## Table of shear modulus, volume per atom and Poisson's ratio for crystals that contain silicon

The following table reports calculated shear modulus, volume per atom and Poisson's ratio for 9 crystals that contain silicon. The calculations were made with SevenNet-l3i5, and SevenNet 0.13.0 was used throughout.

```
crystal            shear modulus (GPa)  volume per atom (Å³)  Poisson's ratio
Fe3Si (Pm-3n)                       67                11.337             0.34
RuSi (CsCl type)                    71                12.703             0.38
HfFeNiSi2 (Cccm)                    60                13.650             0.36
Ti2WMoSi4 (Pmm2)                    59                14.919             0.34
Hf6Co3NiSi6 (Cm)                    68                15.232             0.33
Zr3Co3SiGe2 (P-6)                   58                15.312             0.34
Si7Ge3 (Cm)                         43                21.335             0.28
SiGe3 (P-4m2)                       33                22.816             0.30
Cd2SiSnP4 (I-4)                     24                23.948             0.32
```

Crystals with a larger volume per atom tend, on the whole, to have a lower Poisson's ratio. The tendency does not hold for HfFeNiSi2 and Fe3Si. With a volume per atom of 13.650 Å³, HfFeNiSi2 lies above Fe3Si at 11.337 Å³, yet the Poisson's ratio of HfFeNiSi2 is higher, with 0.36 against 0.34. The mean Poisson's ratio is 0.31 for the 3 crystals that contain germanium, as against 0.35 for the rest of the table.